## A table of films with (100) faces with their work function, mean nearest-neighbour distance and density of states near the Fermi level

For this exercise, the work function, mean nearest-neighbour distance and density of states near the Fermi level of 11 films with (100) faces were calculated with PBEsol, using the unnamed plane-wave code, and collected in the table below.

```
crystal          crystal structure                     film  work function (eV)  mean nearest-neighbour distance (Å)  DOS within 0.2 eV of the Fermi level (states/eV per atom)
Ta5NbV(100)                      –   10 Å, V at the surface                 4.2                                 2.70                                                        1.3
Nb8Sn(100)                  I4/mmm                    9.8 Å                 3.9                                 2.72                                                        1.2
Ta6Nb(100)                    C2/m                    5.1 Å                 4.2                                 2.70                                                        1.2
LaMg2Zn2(100)                    –   9 Å, La at the surface                 3.4                                 2.72                                                        0.8
YPd2Ge2(100)                I4/mmm                    6.3 Å                 4.3                                 2.56                                                        0.8
ThPt2B2C(100)               I4/mmm                    3.8 Å                 4.5                                 1.87                                                        0.5
ThOsSi3(100)                  I4mm                    6.3 Å                 4.2                                 2.49                                                        0.4
Ca2CuCl2O2(100)             I4/mmm                    5.7 Å                 4.7                                 2.28                                                        0.3
Co2Ru5B14(100)                   –  10 Å, Co at the surface                 5.1                                 1.87                                                        0.3
Gd2CuO4(100)                I4/mmm                    3.9 Å                 4.8                                 2.03                                                        0.2
Li2InSbSe4(100)              I-4m2                   13.9 Å                 4.8                                 2.69                                                        0.1
```

When the crystals were compared by work function and by mean nearest-neighbour distance, a larger work function was mostly matched by a smaller mean nearest-neighbour distance. For Li2InSbSe4(100) compared with ThPt2B2C(100), the tendency was reversed. The work function was 4.8 eV against 4.5 eV, while the mean nearest-neighbour distance was 2.69 Å against 1.87 Å, so Li2InSbSe4(100) had the larger work function and still the larger mean nearest-neighbour distance.